### Maximum atomic spin moments in crystals that contain nickel

Listed are 8 crystals that contain nickel with their maximum atomic spin moments, as calculated with WC in FLEUR. Structures had previously been relaxed with PBE. Mean atomic mass is fixed by the formula and needs no calculation.

```
crystal     structure  mean atomic mass (u)  max. spin moment of an atom (μB)
Mn2NiAuSb2        R3m                101.51                               4.0
FeNi             C2/m                 57.27                               2.6
TiCoNiCu         P4mm                 57.26                               0.5
MnAl3Ni4        Im-3m                 46.33                               3.2
Mn2Ni9Pt       P4/mmm                 69.43                               3.3
Fe2Ni3           Immm                 57.55                               2.7
MgNi2O4        spinel                 29.38                               0.8
ZnNi2O4        spinel                 35.25                               0.8
```

The maximum atomic spin moment ranges from 0.5 μB for TiCoNiCu to 4.0 μB for Mn2NiAuSb2. The mean atomic mass broadly follows the maximum atomic spin moment: crystals whose maximum atomic spin moment is larger mostly have a higher mean atomic mass. The tendency does not hold for MnAl3Ni4 and FeNi: the maximum atomic spin moment of MnAl3Ni4 is larger (3.2 μB against 2.6 μB), while its mean atomic mass is lower (46.33 u against 57.27 u).